The defect formation energy and maximum atomic spin moment given here for 15 point defects in crystals that contain strontium are results of PBE calculations carried out with VASP 6.6.1.

```
crystal    crystal structure                                                                   defect  defect formation energy (eV)  max. spin moment of an atom (μB)
BaSrTi2O6             P4/mmm                                             Ti vacancy, cell of 29 atoms                          14.1                             0.512
SrWO4                 I4_1/a                                             Sr vacancy, cell of 23 atoms                          10.9                             0.159
SrTiO3      cubic perovskite                                      Sr-on-Ti antisite, cell of 35 atoms                           9.0                             0.110
SrCeO3                  P3m1                                             Sr vacancy, cell of 44 atoms                           8.5                             0.375
Sr2CaO3                P-3m1   Ca vacancy, −2.4% biaxial strain in the (0001) plane, cell of 23 atoms                           8.1                             0.216
SrCrO3      cubic perovskite                                             Sr vacancy, cell of 39 atoms                           6.4                             1.420
BaSrF4                Pmn2_1                      F vacancy (next to 1 Ba and 2 Sr), cell of 23 atoms                           6.3                             0.058
Sr2Co2O5              P4/mmm                                             Sr vacancy, cell of 35 atoms                           6.2                             2.305
Sr2NbRuO6               I4/m                                O vacancy (6-fold site), cell of 29 atoms                           4.7                             1.188
BaSrRu2O6               Imm2                                O vacancy (site 1 of 3), cell of 29 atoms                           3.4                             1.610
SrC2                    C2/c                                              C vacancy, cell of 23 atoms                           3.1                             0.736
NaSrIn3P4              P-43m                                             In vacancy, cell of 35 atoms                           3.1                             0.192
Sr2TlAsI2              P-6m2  As vacancy, +0.75% biaxial strain in the (0001) plane, cell of 23 atoms                           2.1                             0.017
SrO                rock salt                                             Sr vacancy, cell of 31 atoms                           1.7                             0.201
Sr2NiTeO6               I4/m                                         H interstitial, cell of 31 atoms                           0.2                             1.451
```

No clear relation between the maximum atomic spin moment and the defect formation energy is seen in this table. The largest maximum atomic spin moment in the table is found for the Sr vacancy in Sr2Co2O5 (2.305 μB), the smallest for the As vacancy in Sr2TlAsI2 (0.017 μB).

With atoms exchanged with the pure elements as reference, the energies of the neutral defects are given.